Computed effective electron mass, band gap and formation energy of selected crystals that contain oxygen

For this report I calculated the effective electron mass, band gap and formation energy of 9 crystals that contain oxygen, using LDA in SIESTA 5.4.2, and the results are gathered in the table below. Unlike the other columns, the mean atomic mass comes straight from the formula rather than from the calculations.

<table>
<tr><th>crystal</th><th>structure</th><th>electron mass (mₑ)</th><th>band gap (eV)</th><th>mean atomic mass (u)</th><th>formation energy (eV/atom)</th></tr>
<tr><td>SnPbO2</td><td>P4/nmm</td><td>0.258</td><td>0.3</td><td>89</td><td>−1.417</td></tr>
<tr><td>HfO2</td><td>P4_2/nmc</td><td>0.772</td><td>4.5</td><td>70</td><td>−3.998</td></tr>
<tr><td>ZrHfO4</td><td>P2_1</td><td>1.287</td><td>3.7</td><td>56</td><td>−4.073</td></tr>
<tr><td>HfSiSnO6</td><td>P2</td><td>0.756</td><td>3.5</td><td>47</td><td>−2.615</td></tr>
<tr><td>MgZnSn4O10</td><td>Amm2</td><td>0.238</td><td>1.3</td><td>45</td><td>−2.080</td></tr>
<tr><td>ZrO2</td><td>fluorite</td><td>0.711</td><td>3.3</td><td>41</td><td>−4.007</td></tr>
<tr><td>SrCaZr2O6</td><td>I-42m</td><td>0.914</td><td>3.7</td><td>41</td><td>−3.779</td></tr>
<tr><td>SiGe2SnO8</td><td>Cmmm</td><td>0.260</td><td>1.7</td><td>35</td><td>−2.321</td></tr>
<tr><td>SiAs2O7</td><td>P6_3/m</td><td>0.568</td><td>3.0</td><td>29</td><td>−1.692</td></tr>
</table>

The band gap ranges from 0.3 eV for SnPbO2 up to 4.5 eV for HfO2. In most cases a larger band gap goes with a larger effective electron mass. HfO2 and ZrHfO4 are a case where the tendency fails, since HfO2 has the larger band gap (4.5 eV compared with 3.7 eV) but an effective electron mass that is smaller (0.772 mₑ compared with 1.287 mₑ).